Below are the distance to the site's neighbours and change in volume per atom of 9 point defects in crystals that contain sulfur. All values come from PET-OMat-S calculations run in UPET.

```
crystal,crystal structure,defect,mean distance to neighbours (Å),change in volume (%)
CaS,rock salt,6.25% P,2.83,1.181
Cd2HgSeS2,P3m1,12.5% In,2.59,0.607
Co3S4,Fd-3m,"Al-doped, cell of 28 atoms",2.37,2.474
Rh3Bi2S2,C2/m,12.5% Sn,2.86,-0.610
CdHgS2,P3m1,"P-doped, cell of 36 atoms",2.48,0.149
SiS2,I-42d,"Ga-doped, cell of 24 atoms",2.29,1.611
CdS,rock salt,"Zn-doped, cell of 32 atoms",2.71,-0.295
PbS,rock salt,25% In,2.97,-2.870
Cd2SeS,P3m1,"P-doped, cell of 36 atoms",2.49,-0.363
```

- The change in volume per atom mostly decreases as the distance to the site's neighbours increases, with some exceptions.
- Compare CaS with 6.25% P and P-doped Cd2SeS: the distance to the site's neighbours is 2.83 Å for CaS with 6.25% P and 2.49 Å for P-doped Cd2SeS, so CaS with 6.25% P has the larger distance to the site's neighbours. Its change in volume per atom is nevertheless larger, at 1.181 % against −0.363 %.
- Al-doped Co3S4 shows the largest change in volume per atom in the table (2.474 %). The smallest change in volume per atom belongs to PbS with 25% In (−2.870 %).